For 11 crystals of three elements, I calculated the maximum atomic spin moment and formation energy with PBE+U in VASP 6.6.1, and the results are in the table below. The average atomic mass column needs no calculation beyond the formula itself.

| crystal | structure | max. spin moment of an atom (μB) | mean atomic mass (u) | formation energy (eV/atom) |
|---|---|---|---|---|
| Eu2Zn3Si | Pmc2_1 | 6.74 | 88.02 | −0.34 |
| Eu6Zn23Si | Fm-3m | 6.73 | 81.45 | −0.18 |
| Eu2RhSi3 | P6/mmm | 6.70 | 81.85 | −0.62 |
| EuIn4Pt4 | P6_3/mmc | 6.67 | 154.62 | −0.55 |
| MnRu2O4 | I4_1/amd | 4.56 | 45.87 | −1.38 |
| SrMn4O7 | C2/c | 4.05 | 34.95 | −2.07 |
| Mn2SO6 | P4_2/mnm | 3.85 | 26.44 | −1.58 |
| Lu2FeO4 | Cmce | 3.69 | 67.11 | −3.15 |
| VIrO4 | I4_1md | 1.29 | 51.19 | −1.86 |
| K2V8O17 | C2/m | 1.23 | 28.06 | −2.45 |
| Co2Te2O9 | Fdd2 | 0.89 | 39.77 | −1.07 |

Eu2Zn3Si has the largest maximum atomic spin moment in the table, at 6.74 μB, and Co2Te2O9 the smallest, at 0.89 μB. Where the formation energy is higher, the maximum atomic spin moment tends to be larger too. Co2Te2O9 and SrMn4O7 go the other way. The formation energy is −1.07 eV/atom for Co2Te2O9 and −2.07 eV/atom for SrMn4O7, so higher for Co2Te2O9, but the maximum atomic spin moment of Co2Te2O9 is smaller, 0.89 μB against 4.05 μB.